## Crystals that contain aluminium compared by mean nearest-neighbour distance and formation energy

The values of mean nearest-neighbour distance and formation energy in this table are calculated, not measured. They come from PET-OMAD-S runs in UPET 0.3.1 for 8 crystals that contain aluminium.

```
crystal	structure	mean nearest-neighbour distance (Å)	formation energy (eV/atom)
ScAl2B5N8	Cm	1.653	-0.998
AlGaIn6Se8	P-42m	2.664	-0.484
Y2AlIn3N6	Cm	2.187	-0.673
Al5Mo	P6_322	2.736	-0.228
AlW2Si3	P4mm	2.592	-0.382
RbYAl8	C2/m	2.740	-0.045
KYAl8	C2/m	2.723	-0.067
AlGa5P6	P3m1	2.354	-0.424
```

- The highest formation energy here is −0.045 eV/atom, for RbYAl8. The lowest is −0.998 eV/atom, for ScAl2B5N8.
- Where the mean nearest-neighbour distance is larger, the formation energy is mostly higher too.
- Compare AlGaIn6Se8 with AlW2Si3. The mean nearest-neighbour distance of AlGaIn6Se8 is larger, at 2.664 Å versus 2.592 Å. Its formation energy, at −0.484 eV/atom versus −0.382 eV/atom, is lower all the same.